The mean nearest-neighbour distance and minimum optical phonon frequency of crystals that contain oxygen

The table below lists the mean nearest-neighbour distance and minimum optical phonon frequency of 10 crystals that contain oxygen. I calculated all values with MACE-MPA-0 in MACE.

\begin{tabular}{lrrr}
\hline
crystal & structure & mean nearest-neighbour distance (Å) & min. optical phonon at Γ (cm⁻¹) \\
\hline
TaNb2PO10 & Pm & 1.774 & -467.45 \\
KYCr2O6 & P-6m2 & 2.080 & -246.03 \\
La2GaInO6 & P4/mmm & 2.138 & -156.57 \\
GaCuSn2O6 & Pmm2 & 2.037 & -154.66 \\
TiTaO4 & P-4m2 & 1.972 & -136.43 \\
BaAl2PbO6 & R32 & 2.054 & -134.85 \\
KInO2 & R-3m & 2.290 & -115.76 \\
Sr2YSbO6 & I4/m & 2.158 & -87.88 \\
In5CuO8 & F-43m & 2.150 & 58.03 \\
La2SnPbO6 & R-3 & 2.212 & 66.60 \\
\hline
\end{tabular}

Of all the crystals here, La2SnPbO6 has the highest minimum optical phonon frequency (66.60 cm⁻¹), while TaNb2PO10 has the lowest (−467.45 cm⁻¹). A larger mean nearest-neighbour distance usually goes with a higher minimum optical phonon frequency here. Compare KYCr2O6 with TiTaO4. Although KYCr2O6 has the larger mean nearest-neighbour distance, 2.080 Å against 1.972 Å, its minimum optical phonon frequency of −246.03 cm⁻¹ is lower than that of TiTaO4, −136.43 cm⁻¹. The same kind of exception occurs with La2GaInO6 and BaAl2PbO6. Although La2GaInO6 has a larger mean nearest-neighbour distance (2.138 Å, versus 2.054 Å for BaAl2PbO6), its minimum optical phonon frequency is lower, namely −156.57 cm⁻¹ versus −134.85 cm⁻¹. A similar mean nearest-neighbour distance does not guarantee a similar minimum optical phonon frequency. La2GaInO6 has 2.138 Å and In5CuO8 has 2.150 Å, but their minimum optical phonon frequencies are −156.57 cm⁻¹ and 58.03 cm⁻¹. Where you see a negative phonon frequency in the table, read it as an imaginary frequency. It shows that the structure is not stable in this form. Whether all of these crystals can be made is not something these calculations reveal, and some exist only on paper.